The lattice parameter b, density and volume per atom of crystals of space group Pm that contain sulfur from calculation

We start with 21 crystals of space group Pm that contain sulfur. Their lattice parameter b, density and volume per atom were calculated with PBE+D3(BJ) in GPAW, and the table shows the results. The mean atomic mass, by contrast, is not a result of the calculations. It can be found from the formula.

| crystal | mean atomic mass (u) | b (Å) | density (g/cm³) | volume per atom (Å³) |
|---|---|---|---|---|
| W2SeS3 | 90.5 | 3.19 | 8.311 | 18.1 |
| ReWSe2S2 | 98.7 | 3.15 | 8.836 | 18.5 |
| VW3Se6S2 | 95.0 | 3.24 | 8.331 | 18.9 |
| TaNbW2Se3S5 | 86.6 | 3.27 | 7.576 | 19.0 |
| ReW3Se6S2 | 106.3 | 3.22 | 9.283 | 19.0 |
| Re3SnSe2S6 | 85.6 | 3.18 | 7.466 | 19.0 |
| TaPtSeS3 | 91.9 | 3.45 | 7.858 | 19.4 |
| NbW3Se6S2 | 98.5 | 3.28 | 8.427 | 19.4 |
| TaW3Se6S2 | 105.9 | 3.28 | 9.033 | 19.5 |
| Ti3WSe5S3 | 68.2 | 3.34 | 5.758 | 19.7 |
| HfVSe3S | 83.1 | 3.50 | 6.610 | 20.9 |
| MoSnSe2S2 | 72.8 | 3.43 | 5.759 | 21.0 |
| Zr2Se3S3 | 64.4 | 3.68 | 4.917 | 21.8 |
| W2Mo2Te5SeS2 | 111.7 | 3.37 | 8.460 | 21.9 |
| NbSnSeS3 | 64.5 | 3.53 | 4.880 | 21.9 |
| VBiSe2S2 | 80.3 | 3.59 | 5.995 | 22.2 |
| TaSnSe2S2 | 87.0 | 3.59 | 6.265 | 23.0 |
| Mo4Te7S | 109.1 | 3.41 | 7.790 | 23.3 |
| ZrSn3Se5S3 | 78.2 | 3.74 | 5.345 | 24.3 |
| Al8Te3Se3S2 | 56.2 | 3.82 | 3.611 | 25.9 |
| In4Te2SeS | 103.2 | 4.13 | 5.535 | 31.0 |

The density is highest for ReW3Se6S2 (9.283 g/cm³) and lowest for Al8Te3Se3S2 (3.611 g/cm³). A higher mean atomic mass and a higher density tend to go together in these crystals, even if not every crystal fits the pattern. Look at In4Te2SeS and TaNbW2Se3S5 to see that the rule is not strict: In4Te2SeS has a higher mean atomic mass (103.2 u against 86.6 u), but a lower density (5.535 g/cm³ against 7.576 g/cm³). In4Te2SeS has the heavier atoms, yet it is less dense than TaNbW2Se3S5. The reason lies in the volume: an atom in In4Te2SeS takes up 31.0 Å³, one in TaNbW2Se3S5 only 19.0 Å³. Since density is mean atomic mass over volume per atom, this difference in volume decides the comparison. Mo4Te7S and ReWSe2S2 likewise do not follow this pattern. With 109.1 u, Mo4Te7S has a higher mean atomic mass than ReWSe2S2, which has 98.7 u, but the density of Mo4Te7S (7.790 g/cm³) is lower than that of ReWSe2S2 (8.836 g/cm³). The lower density of Mo4Te7S compared with ReWSe2S2 comes from the larger space its atoms occupy, 23.3 Å³ per atom against 18.5 Å³. This is enough to overcome the heavier atoms of Mo4Te7S, because density is simply mass per atom divided by volume per atom. The series VW3Se6S2 8.331 g/cm³, NbW3Se6S2 8.427 g/cm³, TaW3Se6S2 9.033 g/cm³ shows a group trend: as the element that changes moves down its group, the density grows step by step. If we separate out the 9 crystals that contain tungsten, their density averages 8.224 g/cm³, against 6.003 g/cm³ for the others.